Computed maximum zone-centre phonon frequency without LO shift, density, minimum optical phonon frequency and mean nearest-neighbour distance of selected crystals that contain indium

Here we collect calculated maximum zone-centre phonon frequency without LO shift, density, minimum optical phonon frequency and mean nearest-neighbour distance for 11 crystals that contain indium. The calculations used PBEsol and were run in VASP.

| crystal | structure | max. phonon at Γ, no LO shift (cm⁻¹) | density (g/cm³) | min. optical phonon at Γ (cm⁻¹) | mean nearest-neighbour distance (Å) |
|---|---|---|---|---|---|
| Al5InP6 | P3m1 | 467.97 | 2.8 | 48 | 2.383 |
| SrMg2In | P4/mmm | 215.75 | 3.7 | 78 | 3.192 |
| In2SeS2 | Imm2 | 292.71 | 4.7 | 10 | 2.512 |
| In3AsP2 | Imm2 | 321.78 | 5.1 | 55 | 2.559 |
| In3As2P | P3m1 | 304.58 | 5.3 | 38 | 2.591 |
| GaIn3As3P | Pmm2 | 311.15 | 5.3 | 45 | 2.515 |
| AlIn4Sb3As2 | Cm | 330.02 | 5.4 | 36 | 2.630 |
| GaIn3Se4 | I-42m | 248.34 | 5.9 | −29 | 2.671 |
| InBiSb2 | P-4m2 | 156.30 | 6.0 | 21 | 2.893 |
| GaInCu2O4 | R-3m | 724.29 | 6.3 | 41 | 1.899 |
| Cr3InN | Pm-3m | 591.38 | 8.1 | 105 | 2.096 |

SrMg2In has the largest mean nearest-neighbour distance in the table (3.192 Å), and GaInCu2O4 the smallest (1.899 Å). Crystals with a higher maximum zone-centre phonon frequency without LO shift mostly have a smaller mean nearest-neighbour distance, though this is a tendency and not a strict rule. AlIn4Sb3As2 and In2SeS2 go against this trend. AlIn4Sb3As2 has the higher maximum zone-centre phonon frequency without LO shift of the two (330.02 cm⁻¹ against 292.71 cm⁻¹), yet its mean nearest-neighbour distance (2.630 Å) is larger than that of In2SeS2 (2.512 Å). Some entries in the phonon table are negative. Read these as imaginary frequencies, which tell us that the structure in its present form is not stable.